The table below lists the maximum gap near the Fermi level and change in volume per atom of 9 point defects in crystals that contain phosphorus. All values were calculated with PBEsol in VASP.

| crystal | crystal structure | defect | max. gap near the Fermi level (eV) | change in volume (%) |
|---|---|---|---|---|
| Al6AsP5 | Cm | S-doped, cell of 36 atoms | 1.374 | -0.56 |
| BaCuSi2P3 | P2_1/m | Pb-doped, cell of 28 atoms | 0.208 | 3.72 |
| Ga4As3P | P-43m | Te-doped, cell of 32 atoms | 0.587 | 3.02 |
| AlP | wurtzite | Se-doped, cell of 36 atoms | 1.834 | 0.54 |
| AlIn4P5 | I-4 | As-doped, cell of 30 atoms | 0.976 | 0.68 |
| Al6As5P | P3m1 | In-doped, cell of 36 atoms | 1.214 | 1.12 |
| K3Li3AsP | R3m | Te-doped, cell of 32 atoms | 0.940 | 2.45 |
| GaIn2P3 | I-4m2 | Mg-doped, −1% biaxial strain in the (001) plane, cell of 30 atoms | 0.960 | 0.53 |
| AlGa5PN5 | R3 | Si-doped, cell of 24 atoms | 1.378 | -0.06 |

When the crystals were compared, those with a larger maximum gap near the Fermi level mostly had a smaller change in volume per atom. An exception to this was Se-doped AlP: its maximum gap near the Fermi level (1.834 eV) was larger than that of S-doped Al6AsP5 (1.374 eV), but its change in volume per atom (0.54 %) was larger than that of S-doped Al6AsP5 (-0.56 %). A second departure from the tendency appeared for In-doped Al6As5P against Mg-doped GaIn2P3. The larger maximum gap near the Fermi level belonged to In-doped Al6As5P (1.214 eV, compared with 0.960 eV for Mg-doped GaIn2P3), but the change in volume per atom we calculated for In-doped Al6As5P (1.12 %) is larger than that for Mg-doped GaIn2P3 (0.53 %).